The table below lists the volume per atom and density of 13 crystals of space group P2_1, calculated with PBE in VASP. The column for mean atomic mass requires no calculation of the kind described above. It is determined by the formula.

```
crystal,mean atomic mass (u),volume per atom (Å³),density (g/cm³)
BeH2,3.7,8.67,0.70
BeCdO2,38.4,10.90,5.84
ZrTaO4,56.0,11.51,8.08
Si2C,22.7,12.98,2.91
NbSiN3,32.6,15.36,3.52
Mg3B,20.9,16.53,2.10
Na3SF,24.0,17.92,2.22
Ga2BAs3,62.5,19.87,5.22
Mg2ZnS3,35.0,22.10,2.63
CdS,72.2,25.34,4.73
Zn2BeTe3,87.1,27.06,5.34
BiTe,168.3,33.87,8.25
CdSe,95.7,34.44,4.61
```

Of the crystals in the table, CdSe has the largest volume per atom (34.44 Å³) and BeH2 the smallest (8.67 Å³). In most cases, a crystal with a higher mean atomic mass also has a larger volume per atom. BeCdO2 and Mg3B run against this tendency. BeCdO2 has the higher mean atomic mass of the two (38.4 u against 20.9 u), yet its volume per atom is smaller (10.90 Å³ against 16.53 Å³). With PBE, the calculated volumes are usually somewhat larger than measured, and the densities therefore somewhat smaller.